**Table of mean nearest-neighbour distance, band gap, interlayer binding energy and layer spacing for sheets that contain arsenic**

The following table collects the calculated mean nearest-neighbour distance, band gap, interlayer binding energy and layer spacing of 6 sheets that contain arsenic. The calculations were carried out in VASP 6.6.1 at the PBE+D3(BJ) level.

| crystal | form | mean nearest-neighbour distance (Å) | band gap (eV) | binding energy of the two layers (J/m²) | layer spacing (Å) |
|---|---|---|---|---|---|
| ZrAsBr | parallel, As over Br | 2.691 | 1.1 | 0.26 | 6.7514 |
| SbAsTeSe2 | turned 180°, Se over Se | 2.772 | 0.5 | 0.24 | 10.4588 |
| BiAsTeSe2 | turned 180°, Te over Bi | 2.834 | 0.4 | 0.41 | 9.6744 |
| Zn2AsBr | turned 180°, Br over Br | 2.447 | 0.0 | 0.28 | 6.7492 |
| VAsBr | parallel, As over a hollow | 2.506 | 0.0 | 0.57 | 6.2379 |
| Cd2AsBr | parallel, Cd over Br | 2.647 | 0.0 | 0.27 | 7.1446 |

A larger mean nearest-neighbour distance goes, as a rule, with a larger band gap. The tendency does not hold for BiAsTeSe2 and ZrAsBr. With a mean nearest-neighbour distance of 2.834 Å, BiAsTeSe2 exceeds ZrAsBr (2.691 Å), but the band gap of BiAsTeSe2, 0.4 eV, is smaller than that of ZrAsBr, 1.1 eV.